# Maximum atomic spin moment, maximum gap near the Fermi level and substitution energy of point defects in crystals that contain oxygen from calculation

Here we gather the calculated maximum atomic spin moment, maximum gap near the Fermi level and substitution energy of 12 point defects in crystals that contain oxygen. Every value was obtained with PBEsol using Quantum ESPRESSO 7.5.

```
crystal   crystal structure                      defect  max. spin moment of an atom (μB)  max. gap near the Fermi level (eV)  substitution energy (eV)
MnCuO2                  P-1  Ag-doped, cell of 32 atoms                              3.03                                 0.4                       0.5
KLaTi2O6               Pmm2   N-doped, cell of 40 atoms                              0.53                                 0.9                       5.2
LaAlO3                 R-3c   V-doped, cell of 40 atoms                              1.47                                 1.5                       5.5
MgTiO3                 C2/m   P-doped, cell of 30 atoms                              0.22                                 1.6                       7.1
AlGaO3                  R-3  Pb-doped, cell of 40 atoms                              0.13                                 2.0                       4.6
MgAlGaO4               Imma  Cu-doped, cell of 28 atoms                              0.60                                 2.5                       5.2
La3YO6                 P3m1   N-doped, cell of 30 atoms                              0.58                                 2.8                       5.5
GeO2                 P3_121   B-doped, cell of 27 atoms                              0.16                                 3.1                       0.6
ScAlO3                   R3  Ti-doped, cell of 40 atoms                              0.56                                 3.8                       2.2
CaSiO3                  P-1  In-doped, cell of 30 atoms                              0.12                                 3.9                       7.7
ZrHfO4                 Pban   Y-doped, cell of 24 atoms                              0.07                                 4.2                       2.2
Si3GeO8                 P-4  Al-doped, cell of 24 atoms                              0.13                                 4.9                       2.8
```

The substitution energy does not appear to follow the maximum gap near the Fermi level in any clear way for these crystals. The two ends of the table in substitution energy are In-doped CaSiO3, with 7.7 eV, and Ag-doped MnCuO2, with 0.5 eV, the former having the highest substitution energy and the latter the lowest substitution energy.